Computed values of mean nearest-neighbour distance and shear modulus for crystals that contain zirconium

Below are 6 crystals that contain zirconium with their mean nearest-neighbour distance and shear modulus. All values are calculated, with LDA in SIESTA.

| crystal | structure | mean nearest-neighbour distance (Å) | shear modulus (GPa) |
|---|---|---|---|
| Ba2ZrTaO6 | Fm-3m | 2.19 | 103.0 |
| ZrHfN2 | P4/mmm | 2.25 | 174.0 |
| ZrCoP | half-Heusler | 2.43 | 95.2 |
| ZrWS4 | P-6m2 | 2.47 | 27.4 |
| ZrCoAs | half-Heusler | 2.49 | 90.7 |
| ZrSe2 | Pa-3 | 2.68 | 27.6 |

In most pairs of crystals, the one with the larger mean nearest-neighbour distance has the lower shear modulus. I note ZrHfN2 and Ba2ZrTaO6 as one departure from the rule. The mean nearest-neighbour distance of ZrHfN2 (2.25 Å) is larger than that of Ba2ZrTaO6 (2.19 Å), and still its shear modulus, 174.0 GPa, is higher than 103.0 GPa. Of the crystals listed, ZrSe2 has the largest mean nearest-neighbour distance (2.68 Å) and Ba2ZrTaO6 the smallest mean nearest-neighbour distance (2.19 Å).